Each row is one of 8 crystals of space group R-3m. The columns hold the density and formation energy. We calculated them in UPET with PET-MAD-S 1.6.

<table>
<tr><th>crystal</th><th>density (g/cm³)</th><th>formation energy (eV/atom)</th></tr>
<tr><td>CsNaCl2</td><td>3.069</td><td>-2.1256</td></tr>
<tr><td>TiNbC2</td><td>6.378</td><td>-0.8959</td></tr>
<tr><td>Rb3Au3Sb2</td><td>6.826</td><td>-0.5410</td></tr>
<tr><td>Ac4LiHgGe2</td><td>8.622</td><td>-0.4711</td></tr>
<tr><td>NaAg4Sb2</td><td>7.394</td><td>-0.1004</td></tr>
<tr><td>GeSn</td><td>5.471</td><td>0.0218</td></tr>
<tr><td>Al7Tl</td><td>4.547</td><td>0.1361</td></tr>
<tr><td>MgTi</td><td>3.179</td><td>0.2287</td></tr>
</table>

The formation energy and the density do not follow each other in any clear way in this set.